### Layer spacing, effective hole mass and effective electron mass in sheets that contain molybdenum

Calculations with rev-vdW-DF2 in VASP 6.6.1 gave the layer spacing, effective hole mass and effective electron mass of 6 sheets that contain molybdenum. The table shows the results.

```
crystal      form  layer spacing (Å)  hole mass (mₑ)  electron mass (mₑ)
Mo4Se7S  2 layers               6.48             1.5                 2.5
WMoO6    2 layers               7.21             1.2                 0.5
MoO3     2 layers               7.18             1.2                 0.6
MoSe2    3 layers               6.52             1.1                 0.6
MoTeSe   3 layers               6.79             0.9                 0.6
MoS2     4 layers               6.18             0.8                 0.7
```

There is an inverse trend between the effective electron mass and the layer spacing. Crystals with a larger effective electron mass mostly show a smaller layer spacing. Mo4Se7S and MoS2 go against this trend. Mo4Se7S has the larger effective electron mass of the two, 2.5 mₑ against 0.7 mₑ. Yet its layer spacing is larger: 6.48 Å against 6.18 Å. The smallest effective electron mass belongs to WMoO6 (0.5 mₑ). The largest belongs to Mo4Se7S (2.5 mₑ).